## Overview of crystals that contain titanium with calculated maximum zone-centre phonon frequency without LO shift, Young's modulus and bulk modulus

The values in this table come from MACE-MPA-0 calculations in MACE and cover the maximum zone-centre phonon frequency without LO shift, Young's modulus and bulk modulus of 17 crystals that contain titanium.

| crystal | max. phonon at Γ, no LO shift (cm⁻¹) | Young's modulus (GPa) | bulk modulus (GPa) |
|---|---|---|---|
| Ba2TiTe4 (I4/mmm) | 165 | 40.69 | 36.19 |
| Zr2Ti2SeS7 (Cm) | 332 | 63.70 | 44.19 |
| YTiTa2O8 (C2) | 726 | 81.00 | 88.87 |
| TiCuAgRu (P4mm) | 198 | 84.80 | 102.64 |
| HfTiCd2O6 (R3) | 680 | 108.12 | 110.85 |
| TiAgPd2 (Pmmn) | 216 | 130.15 | 147.15 |
| Ti2CuPt (P4mm) | 278 | 163.85 | 152.27 |
| BaNaTiBiO6 (F-43m) | 708 | 186.26 | 126.70 |
| Mg2ZrTiO6 (R3) | 666 | 192.85 | 145.64 |
| TiTa2Co8Mo (P3m1) | 324 | 194.64 | 200.09 |
| TiTa2SiC2 (I4mm) | 535 | 210.68 | 192.92 |
| ZrTi2VSi8 (Pmm2) | 422 | 230.63 | 131.94 |
| Zr2TiNbSi8 (Pmm2) | 449 | 231.79 | 144.12 |
| Hf2TiNbSi8 (Pmm2) | 440 | 251.68 | 158.92 |
| HfTi2N3 (I4/mmm) | 561 | 361.17 | 257.32 |
| TiCrC2 (R-3m) | 614 | 418.38 | 276.14 |
| TiMoB4 (Pmmm) | 837 | 552.59 | 291.73 |

A higher bulk modulus tends to go with a higher Young's modulus in this table. The tendency does not hold between Ti2CuPt and ZrTi2VSi8: the bulk modulus is 152.27 GPa for Ti2CuPt and 131.94 GPa for ZrTi2VSi8, but the Young's modulus is 163.85 GPa for Ti2CuPt and 230.63 GPa for ZrTi2VSi8, so Ti2CuPt has the lower Young's modulus. The Young's modulus ranges from 40.69 GPa for Ba2TiTe4 to 552.59 GPa for TiMoB4.